Densities of states at the Fermi level of crystals that contain tungsten

For 6 crystals that contain tungsten, PBEsol calculations in VASP 6.6.1 yield the densities of states at the Fermi level shown in the table. We relax all structures with LDA before these calculations. The formula alone sets the mean atomic mass, so this column is not a calculated result.

```json
[
  {"crystal": "ReW2 (Fmmm)", "DOS at the Fermi level (states/eV per atom)": 0.753, "mean atomic mass (u)": 184.63},
  {"crystal": "IrW (P4/nmm)", "DOS at the Fermi level (states/eV per atom)": 0.624, "mean atomic mass (u)": 188.03},
  {"crystal": "AgW (Cmme)", "DOS at the Fermi level (states/eV per atom)": 0.457, "mean atomic mass (u)": 145.86},
  {"crystal": "CuW (Cmme)", "DOS at the Fermi level (states/eV per atom)": 0.528, "mean atomic mass (u)": 123.69},
  {"crystal": "PtW (P4/nmm)", "DOS at the Fermi level (states/eV per atom)": 0.521, "mean atomic mass (u)": 189.46},
  {"crystal": "AlW (Cmme)", "DOS at the Fermi level (states/eV per atom)": 0.580, "mean atomic mass (u)": 105.41}
]
```

The table shows no clear relation between the density of states at the Fermi level and the mean atomic mass. With a density of states at the Fermi level of 0.528 states/eV per atom for CuW and 0.521 states/eV per atom for PtW, the two match closely, yet their mean atomic masses differ clearly: 123.69 u against 189.46 u.